Calculations with Stillinger-Weber in LAMMPS give the density and lattice parameter b of the 11 crystals of space group Cmm2 collected in the table.

| crystal | density (g/cm³) | b (Å) |
|---|---|---|
| Zn6Cd2Te2SeS5 | 4.878 | 8.12 |
| Zn3CdSe2S2 | 4.881 | 7.97 |
| Zn3CdTe2S2 | 5.149 | 8.27 |
| ZnCd3Se2S2 | 5.198 | 8.26 |
| Zn3CdTeSe2S | 5.272 | 8.23 |
| ZnCd3Te2S2 | 5.401 | 8.54 |
| Zn3CdTe2Se2 | 5.587 | 8.44 |
| ZnCd3Te2Se2 | 5.773 | 8.71 |
| Zn2CdHgTe2Se2 | 6.350 | 8.64 |
| Zn2Cd3Hg3Se8 | 6.648 | 8.44 |
| CdHg3Te2S2 | 7.378 | 8.58 |

On the whole, the lattice parameter b is larger where the density is higher, though the tendency is not without exceptions. The tendency has exceptions. One is Zn3CdTeSe2S, which has a higher density than Zn3CdTe2S2 (5.272 g/cm³ against 5.149 g/cm³) but a lattice parameter b of 8.23 Å, smaller than the 8.27 Å of Zn3CdTe2S2. Looking down the column for density, we find the highest value for CdHg3Te2S2 (7.378 g/cm³) and the lowest for Zn6Cd2Te2SeS5 (4.878 g/cm³).